## The density of states near the Fermi level, net spin moment per atom and degree of spin polarisation near the Fermi level of crystals of space group I4/mmm

This table gives calculated values of the density of states near the Fermi level, net spin moment per atom and degree of spin polarisation near the Fermi level for 7 crystals of space group I4/mmm, with every calculation done in SIESTA at the RPBE level. The geometries were not relaxed as part of these calculations, but had been relaxed beforehand with PBE.

| crystal | DOS within 0.2 eV of the Fermi level (states/eV per atom) | net moment per atom (μB) | degree of spin polarisation (%) |
|---|---|---|---|
| In2Co | 0.8 | 0.3 | 19.2 |
| Ru2Ge3 | 0.7 | 0.2 | 7.2 |
| Co2Cu | 0.9 | 1.1 | 68.0 |
| FeCo2Pt2 | 0.9 | 1.4 | 56.8 |
| FeCo2Ni2 | 1.1 | 1.5 | 71.2 |
| Ni2Cu | 1.4 | 0.3 | 72.5 |
| FeCo2Pd2 | 0.8 | 1.4 | 68.8 |

The density of states near the Fermi level and the degree of spin polarisation near the Fermi level appear to be linked, since a higher density of states near the Fermi level generally comes with a higher degree of spin polarisation near the Fermi level in this set. FeCo2Pt2 does not follow this trend, however: its density of states near the Fermi level is higher than that of FeCo2Pd2 (0.9 states/eV per atom against 0.8 states/eV per atom), yet its degree of spin polarisation near the Fermi level, 56.8 %, is lower than the 68.8 % of FeCo2Pd2.